### Computed band gaps for a set of crystals that contain silicon

For 8 crystals that contain silicon, the table gives the band gaps as calculated with PW91+SOC. The calculations were run in GPAW 26.7.0. The calculations start from structures that were relaxed earlier with PBEsol. The mean atomic mass in the table is not a result of the calculations. It follows directly from the chemical formula.

| crystal | structure | mean atomic mass (u) | band gap (eV) |
|---|---|---|---|
| Si3GeSn2 | Imm2 | 65.7 | 0.0 |
| Si2Sn | I4/mmm | 58.3 | 0.0 |
| Si3Ge3SnC | Amm2 | 54.1 | 0.0 |
| SiGe | zinc blende | 50.4 | 0.5 |
| Si2GeC | P-4m2 | 35.2 | 0.0 |
| SiC | zinc blende | 20.0 | 1.4 |
| SiC | wurtzite | 20.0 | 2.3 |
| SiO2 | P6_222 | 20.0 | 5.7 |

The mean atomic mass mostly runs against the band gap, so that a larger band gap tends to come with a lower mean atomic mass. This does not hold for SiGe and Si2GeC. Although SiGe has the larger band gap of the two (0.5 eV against 0.0 eV), its mean atomic mass is higher, at 50.4 u against 35.2 u. If only the 4 crystals that contain germanium are considered, the mean band gap is 0.1 eV. The remaining crystals give a mean of 2.4 eV.